### Electron affinity and minimum direct gap of films with (11-20) faces

Here are the electron affinity and minimum direct gap of 11 films with (11-20) faces, as obtained from HSE06@PBE calculations with GPAW. These runs start from structures that had already been relaxed with PBE.

| crystal | crystal structure | film | electron affinity (eV) | minimum direct gap (eV) |
|---|---|---|---|---|
| GaBAs2(11-20) | R3m | 11.2 Å | 4.08 | 1.274 |
| InAlN2(11-20) | R3m | 5.0 Å | 4.32 | 1.562 |
| HgCdTe2(11-20) | – | 7 Å, Te at the surface | 3.90 | 1.609 |
| Ga3InP4(11-20) | P3m1 | 5.9 Å | 4.23 | 1.815 |
| B2PN(11-20) | P3m1 | 5.8 Å | 4.11 | 1.822 |
| Cs2O(11-20) | R-3m | 10.6 Å | 1.39 | 1.845 |
| Al2Ga2SbP2N(11-20) | – | 8 Å, N at the surface | 3.68 | 2.046 |
| AlInP2(11-20) | R3m | 10.1 Å | 4.08 | 2.122 |
| MgCdSeS(11-20) | P3m1 | 8.4 Å | 3.72 | 2.942 |
| MgZnO2(11-20) | P-6m2 | 8.8 Å | 3.39 | 3.857 |
| LaYO3(11-20) | P3m1 | 5.7 Å | 1.18 | 4.007 |

Of all entries, LaYO3(11-20) has the largest minimum direct gap (4.007 eV), while the minimum direct gap of GaBAs2(11-20) is smallest (1.274 eV). The electron affinity and the minimum direct gap tend to move in opposite directions in this table. MgCdSeS(11-20) and Cs2O(11-20) go against this: the electron affinity of MgCdSeS(11-20) is larger (3.72 eV against 1.39 eV), yet its minimum direct gap is larger (2.942 eV against 1.845 eV). Split the table into the 3 crystals that contain oxygen and the others: the mean minimum direct gap is 3.236 eV for the first group and 1.899 eV for the second.